This table covers 8 point defects in crystals that contain silicon. For each crystal it gives the gap between filled and empty levels, outward shift of the neighbours, defect formation energy and maximum shift of a host atom. The values come from calculations with r2SCAN, run in the unnamed plane-wave code.

| crystal | crystal structure | defect | gap between filled and empty levels (eV) | mean outward shift of neighbours (Å) | defect formation energy (eV) | max. shift of a host atom (Å) |
|---|---|---|---|---|---|---|
| SiC | P6_3mc | Si vacancy (site 1 of 3), cell of 47 atoms | 0.536 | 0.27 | 7.235 | 0.324 |
| SiO2 | C2 | O vacancy (site 2 of 5), cell of 35 atoms | 5.356 | -0.20 | 5.909 | 0.209 |
| Si11Sn | R3 | Si vacancy (site 7 of 7), cell of 23 atoms | 0.000 | 0.04 | 3.989 | 0.129 |
| TiSi2O6 | C222 | Si-on-Ti antisite, cell of 36 atoms | 4.518 | -0.17 | 0.850 | 0.260 |
| Si7Ge8Sn | F-43m | Sn-on-Ge antisite (next to 3 Si and 1 Sn), cell of 32 atoms | 0.448 | 0.12 | 0.703 | 0.125 |
| Si2Sn | C2/m | Sn-on-Si antisite (next to 3 Si and 1 Sn), cell of 36 atoms | 0.479 | 0.17 | 0.328 | 0.174 |
| Si3Ge4Sn | P-43m | Sn-on-Si antisite, cell of 32 atoms | 0.498 | 0.18 | 0.107 | 0.177 |
| SiGeSnN4 | Pm | Si-on-Sn antisite (site 1 of 2), cell of 28 atoms | 2.321 | -0.26 | -4.202 | 0.416 |

Crystals with a larger gap between filled and empty levels mostly have a larger maximum shift of a host atom as well. The O vacancy in SiO2 and the Si vacancy in SiC go against this tendency. The gap between filled and empty levels of the O vacancy in SiO2 is larger, at 5.356 eV against 0.536 eV. Yet its maximum shift of a host atom is smaller, at 0.209 Å against 0.324 Å. The largest maximum shift of a host atom belongs to the Si-on-Sn antisite in SiGeSnN4. The smallest maximum shift of a host atom belongs to the Sn-on-Ge antisite in Si7Ge8Sn.

We consider neutral defects only. Each energy assumes that atoms are exchanged with the pure elements.